**Calculated minimum direct gap and lattice parameter a of crystals of space group P-42_1m**

The minimum direct gap and lattice parameter a of 7 crystals of space group P-42_1m are shown below. They were computed with ABINIT at the PBEsol level.

```
crystal  minimum direct gap (eV)  a (Å)
BaS3                       1.296   6.82
ZrGeO4                     2.546   4.63
MgS3                       1.774   6.65
GeSnO4                     0.931   4.60
HfGeO4                     2.548   4.61
BeS3                       1.873   6.07
TiGeO4                     1.491   4.49
```

BaS3 has the largest lattice parameter a in the table (6.82 Å). The smallest belongs to TiGeO4 (4.49 Å). In this table, the minimum direct gap and the lattice parameter a show no clear relation. The table holds 3 crystals that contain sulfur. The mean lattice parameter a is 6.51 Å for these and 4.58 Å for the rest.